### Crystals that contain tantalum compared by minimum direct gaps

For this comparison I took 12 crystals that contain tantalum and calculated their minimum direct gaps with LDA, using GPAW. All structures were first relaxed with PBE+D3(BJ), and the calculations start from those. I include the mean atomic mass for reference. It depends only on the formula.

\begin{tabular}{lrrr}
\hline
crystal & structure & mean atomic mass (u) & minimum direct gap (eV) \\
\hline
TaNbH2O6 & R3 & 37.2 & 2.8 \\
KYTaInO6 & P4mm & 52.0 & 2.6 \\
KYScTaO6 & P4mm & 45.0 & 2.4 \\
YTaBr2Cl6 & P1 & 64.2 & 1.6 \\
KYTaBiO6 & P4mm & 61.4 & 1.6 \\
TaReMo2S8 & Pmm2 & 68.0 & 1.4 \\
Ta2PdBr3N3 & Cm & 83.3 & 0.8 \\
Ta2PtP3F3 & Cm & 78.5 & 0.6 \\
TaAsBr8 & P2/m & 89.5 & 0.5 \\
TaSbBr8 & P2/m & 94.2 & 0.4 \\
TaVSe5 & Pm & 89.5 & 0.4 \\
TaPBr8 & P2/m & 85.1 & 0.4 \\
\hline
\end{tabular}

The mean atomic mass and the minimum direct gap largely move against each other: the higher the one, the smaller the other, as a rule. The rule does not hold for TaAsBr8 compared with TaPBr8. Its mean atomic mass is higher (89.5 u versus 85.1 u), but its minimum direct gap is larger (0.5 eV versus 0.4 eV). Consider TaPBr8 0.4 eV, TaAsBr8 0.5 eV, TaSbBr8 0.4 eV. Each step swaps one element for the next one down its group, yet the minimum direct gap does not move the same way at every step.